# Comparing elastic constant C11, elastic constant C44 and Young's modulus across crystals that contain germanium

In this section we compare 11 crystals that contain germanium. With PBEsol in the unnamed plane-wave code, we calculate their elastic constant C11, elastic constant C44 and Young's modulus, which the table lists.

```json
[
  {"crystal": "BeGeN2", "structure": "I-42d", "C11 (GPa)": 319.25, "C44 (GPa)": 196.0, "Young's modulus (GPa)": 352},
  {"crystal": "HfGeO4", "structure": "I4_1/amd", "C11 (GPa)": 374.64, "C44 (GPa)": 90.3, "Young's modulus (GPa)": 236},
  {"crystal": "Ti2GeSnO6", "structure": "P4/mmm", "C11 (GPa)": 326.08, "C44 (GPa)": 76.6, "Young's modulus (GPa)": 227},
  {"crystal": "MgCdGeSnO6", "structure": "R3", "C11 (GPa)": 319.85, "C44 (GPa)": 83.9, "Young's modulus (GPa)": 225},
  {"crystal": "Cd2GeSnO6", "structure": "R3", "C11 (GPa)": 330.78, "C44 (GPa)": 77.2, "Young's modulus (GPa)": 208},
  {"crystal": "Hf4PdPt3Ge4", "structure": "P-43m", "C11 (GPa)": 218.57, "C44 (GPa)": 81.5, "Young's modulus (GPa)": 169},
  {"crystal": "GeSe", "structure": "rock salt", "C11 (GPa)": 187.85, "C44 (GPa)": 32.7, "Young's modulus (GPa)": 120},
  {"crystal": "Ge2SnS3", "structure": "P-3m1", "C11 (GPa)": 122.60, "C44 (GPa)": 66.0, "Young's modulus (GPa)": 110},
  {"crystal": "CuGeAsS", "structure": "R3m", "C11 (GPa)": 132.30, "C44 (GPa)": 30.3, "Young's modulus (GPa)": 93},
  {"crystal": "Zn2GeSnAs4", "structure": "I-4", "C11 (GPa)": 95.61, "C44 (GPa)": 46.3, "Young's modulus (GPa)": 90},
  {"crystal": "SrGa2Ge2O8", "structure": "P-3", "C11 (GPa)": 142.06, "C44 (GPa)": 24.8, "Young's modulus (GPa)": 80}
]
```

Most crystals follow one pattern here: the higher the Young's modulus, the higher the elastic constant C11. The trend breaks for BeGeN2 and Cd2GeSnO6. Although the Young's modulus of BeGeN2 is higher (352 GPa, compared with 208 GPa for Cd2GeSnO6), the elastic constant C11 of BeGeN2 is lower (319.25 GPa, compared with 330.78 GPa). Ge2SnS3 and SrGa2Ge2O8 also break the trend. The Young's modulus of Ge2SnS3 is higher (110 GPa versus 80 GPa), yet Ge2SnS3 has a lower elastic constant C11, 122.60 GPa against 142.06 GPa. The 5 crystals that contain oxygen have a mean elastic constant C11 of 298.68 GPa, while the others average 179.36 GPa. At 374.64 GPa, the elastic constant C11 of HfGeO4 is the highest elastic constant C11 in the table. The lowest elastic constant C11 belongs to Zn2GeSnAs4, with 95.61 GPa.